## Computed formation energy and Young's modulus of crystals that contain magnesium

The table lists the formation energy and Young's modulus of 11 crystals that contain magnesium, calculated with PBE in the unnamed plane-wave code.

```
crystal        structure  formation energy (eV/atom)  Young's modulus (GPa)
MgZn3O4             R-3m                       −1.62                  178.0
MgZn2Te3            P3m1                       −0.59                   46.4
LaMgBiSb          P4/nmm                       −0.71                   64.7
MgAlInS4            Imma                       −0.99                   77.6
CaMgZr2P4         P4/mmm                       −1.02                  139.8
Mg2Zn4Se5S          P3m1                       −0.89                   57.7
MgZn3Cd2O6          P31m                       −1.46                   87.7
LiMg           CsCl type                       −0.07                   41.6
MgZn2CdTe4         P-4m2                       −0.55                   43.6
MgGeSn2O6             R3                       −1.63                  119.0
Mg2Zn3CdSe3S3       P31m                       −0.88                   56.2
```

The Young's modulus mostly decreases as the formation energy increases. The trend does not hold for MgZn3O4 and MgGeSn2O6. Although the formation energy of MgZn3O4 is higher (−1.62 eV/atom compared with −1.63 eV/atom), its Young's modulus is higher, at 178.0 GPa against 119.0 GPa. The mean formation energy is −1.57 eV/atom among the 3 crystals that contain oxygen and −0.71 eV/atom among the rest. MgZn3O4 and MgGeSn2O6 have nearly the same formation energy (−1.62 eV/atom and −1.63 eV/atom) but clearly different values of the Young's modulus (178.0 GPa and 119.0 GPa). The highest formation energy in the set belongs to LiMg, at −0.07 eV/atom, while MgGeSn2O6 has the lowest formation energy, at −1.63 eV/atom.